## Effective electron mass, band gap and effective hole mass in a set of crystals that contain oxygen

For 6 crystals that contain oxygen we calculated the effective electron mass, band gap and effective hole mass with PBE+rVV10L, using VASP 6.6.1, and the results are collected in the following table. The calculations start from structures that had already been relaxed with r2SCAN. The mean atomic mass in the table is not a result of the calculations. It follows directly from the formula.

```
crystal,structure,electron mass (mₑ),band gap (eV),mean atomic mass (u),hole mass (mₑ)
Sr2ZrHfO6,Fm-3m,0.49,3.5,54.1,1.247
Ca5ZnO6,P-6m2,0.46,2.3,30.1,3.614
Ca2ZrHfO6,Fm-3m,0.51,3.5,44.6,1.268
Mg5ZnO6,P-6m2,0.35,2.6,23.6,2.790
MgZnO2,R-3m,0.28,2.2,30.4,1.153
ZnGeO2,R-3m,0.16,0.4,42.5,0.630
```

As a rule of thumb for this table, the effective electron mass is larger in crystals whose band gap is larger. Not every pair fits. Mg5ZnO6 has a band gap of 2.6 eV and Ca5ZnO6 one of 2.3 eV, so the band gap of Mg5ZnO6 is larger, but the effective electron mass of Mg5ZnO6 is smaller: 0.35 mₑ, compared with 0.46 mₑ for Ca5ZnO6.